**Films with (11-20) faces: minimum direct gap, electron affinity and ionisation energy**

Included here are 14 films with (11-20) faces, each with its minimum direct gap, electron affinity and ionisation energy. The calculations were carried out in GPAW at the PBE level.

| crystal | crystal structure | film | minimum direct gap (eV) | electron affinity (eV) | ionisation energy (eV) |
|---|---|---|---|---|---|
| RbAsF6(11-20) | R-3 | 11.7 Å | 5.0 | 4.37 | 9.336 |
| TiZnO3(11-20) | R3c | 7.7 Å | 2.7 | 4.38 | 7.010 |
| MgSiO3(11-20) | R-3 | 4.8 Å | 3.7 | 2.99 | 6.637 |
| YAlO3(11-20) | R-3c | 8.0 Å | 3.9 | 2.48 | 6.368 |
| MgCdTe2(11-20) | R3m | 11.6 Å | 1.7 | 3.79 | 5.534 |
| MgZnCdO3(11-20) | P3m1 | 5.0 Å | 1.4 | 4.10 | 5.458 |
| ZnSnAsP(11-20) | R3m | 4.1 Å | 1.3 | 4.18 | 5.312 |
| Si2GeSn(11-20) | P3m1 | 6.1 Å, H-capped | 2.0 | 3.22 | 5.047 |
| Ca2TeSe(11-20) | R-3m | 4.4 Å | 2.4 | 2.50 | 4.912 |
| SiGe(11-20) | P3m1 | 5.9 Å, H-capped | 1.5 | 3.28 | 4.757 |
| AlCuO2(11-20) | P6_3/mmc | 4.3 Å | 1.3 | 3.37 | 4.673 |
| ZrCdSeC(11-20) | P3m1 | 8.0 Å | 1.1 | 3.75 | 4.613 |
| Si3GeSnC3(11-20) | P3m1 | 6.8 Å | 0.6 | 4.12 | 4.557 |
| Cs2O(11-20) | R-3m | 4.3 Å | 0.8 | 1.35 | 2.102 |

Sorting the table by minimum direct gap shows that the ionisation energy is mostly higher where the minimum direct gap is larger, though not in every case. One counter-example is Ca2TeSe(11-20), whose minimum direct gap of 2.4 eV is larger than the 1.4 eV of MgZnCdO3(11-20). Even so, its ionisation energy is lower, at 4.912 eV compared with 5.458 eV. The highest ionisation energy in the table belongs to RbAsF6(11-20) (9.336 eV), and the lowest to Cs2O(11-20) (2.102 eV).